# Computed maximum atomic spin moment and maximum gap near the Fermi level for point defects in crystals that contain oxygen

The following table holds 6 point defects in crystals that contain oxygen together with their maximum atomic spin moment and maximum gap near the Fermi level, all calculated by me with r2SCAN0 in the unnamed code. I did not relax the structures again, as this had been done beforehand with PBEsol.

```
crystal    crystal structure                                      defect  max. spin moment of an atom (μB)  max. gap near the Fermi level (eV)
BaMnO3      cubic perovskite            O interstitial, cell of 41 atoms                               2.6                                2.42
Zr3GeO8                 Cmmm  Zr vacancy (site 1 of 2), cell of 23 atoms                               1.0                                2.68
SiCO4                     P2  Si vacancy (site 2 of 2), cell of 35 atoms                               0.7                                4.80
Li2PNO2               Cmc2_1                  Sn-doped, cell of 36 atoms                               0.5                                4.78
ZrHf2TiO8              P-42m                Zr vacancy, cell of 47 atoms                               0.4                                4.03
Al3GaO6                   R3                  Cd-doped, cell of 40 atoms                               0.1                                6.10
```

The maximum atomic spin moment and the maximum gap near the Fermi level tend to move in opposite directions: where the maximum atomic spin moment is larger, the maximum gap near the Fermi level is mostly smaller. One counterexample is the Si vacancy in SiCO4 compared with the Zr vacancy in ZrHf2TiO8. Its maximum atomic spin moment is larger (0.7 μB versus 0.4 μB), while its maximum gap near the Fermi level is larger (4.80 eV versus 4.03 eV). I find the largest maximum gap near the Fermi level for Cd-doped Al3GaO6 (6.10 eV) and the smallest for the O interstitial in BaMnO3 (2.42 eV).